## Table of defect formation energy and gap between filled and empty levels for carbon vacancies in crystals that contain carbon

The following table holds results for 6 carbon vacancies in crystals that contain carbon, namely their defect formation energy and gap between filled and empty levels. These were computed with LDA in VASP 6.6.1.

| crystal | crystal structure | defect | defect formation energy (eV) | gap between filled and empty levels (eV) |
|---|---|---|---|---|
| K2PdC2 | P-3m1 | C vacancy, cell of 29 atoms | 3.62 | 0.20 |
| Si4SnC5 | R3m | C vacancy (site 1 of 5), cell of 39 atoms | 3.62 | 0.11 |
| SiC | R3m | C vacancy (site 1 of 5), cell of 39 atoms | 3.51 | 0.03 |
| Al4C3 | R-3m | C vacancy (5-fold site), cell of 27 atoms | 2.82 | 0.00 |
| SiSn3C4 | P-43m | C vacancy, cell of 31 atoms | 1.56 | 0.00 |
| TiC | zinc blende | C vacancy, cell of 31 atoms | 0.38 | 0.00 |

In this table, a higher defect formation energy mostly goes along with a larger gap between filled and empty levels. Each defect is treated as neutral, and its energy is taken with the pure elements as the source and destination of the exchanged atoms.